The table below lists band gap, ionisation energy, electron affinity and mean nearest-neighbour distance for 9 sheets that contain tin. All values were calculated with PBEsol in VASP.

```
crystal     band gap (eV)  ionisation energy (eV)  electron affinity (eV)  mean nearest-neighbour distance (Å)
Hf4PtSnS12            1.3                     6.3                    5.02                                 2.46
Sn3S2O4               2.8                     7.5                    4.73                                 2.20
PtSnTe4               0.0                     4.9                    4.86                                 2.72
ZrSn2Se5S             0.3                     5.9                    5.58                                 2.64
ZrSn3S8               0.7                     6.6                    5.88                                 2.56
Zr2Sn2SeS7            0.2                     6.5                    6.22                                 2.55
Zr2SnS6               0.6                     6.6                    5.93                                 2.56
ZrPtSnSe6             0.7                     5.7                    4.99                                 2.56
Pt2SnS6               2.0                     6.4                    4.36                                 2.40
```

As a general tendency, the band gap is smaller in crystals whose mean nearest-neighbour distance is larger. The trend does not hold for ZrSn3S8 and Zr2Sn2SeS7. Although ZrSn3S8 has the larger mean nearest-neighbour distance (2.56 Å versus 2.55 Å), its band gap of 0.7 eV is larger than the 0.2 eV of Zr2Sn2SeS7.

At the two ends of the band gap range sit Sn3S2O4, with 2.8 eV, and PtSnTe4, with 0.0 eV. The 5 crystals that contain zirconium have a mean band gap of 0.5 eV, compared with 1.5 eV for the rest.